Using SIESTA at the vdW-DF level, we computed the band gap, ionisation energy and electron affinity of 7 sheets that contain selenium. The table collects these results. The crystal structures had been relaxed with PBE+D3(BJ) before these calculations.

```
crystal           form  band gap (eV)  ionisation energy (eV)  electron affinity (eV)
Bi2Se3        3 layers            0.5                     5.6                   5.060
Mo2Se3S       2 layers            1.2                     5.5                   4.322
MoSeS     single layer            1.6                     5.8                   4.204
WMoSe2S2  single layer            1.7                     5.7                   4.041
MoSe2     single layer            1.6                     5.6                   4.020
W2Se3S    single layer            1.7                     5.5                   3.791
GaSe      single layer            2.2                     5.9                   3.769
```

Crystals with a larger electron affinity mostly have a smaller band gap, although this is a tendency rather than a strict rule. A counterexample is found in WMoSe2S2 and MoSe2: 4.041 eV against 4.020 eV in electron affinity, so WMoSe2S2 has the larger electron affinity, but 1.7 eV against 1.6 eV in band gap, so its band gap is larger. The band gap ranges from 0.5 eV for Bi2Se3 to 2.2 eV for GaSe.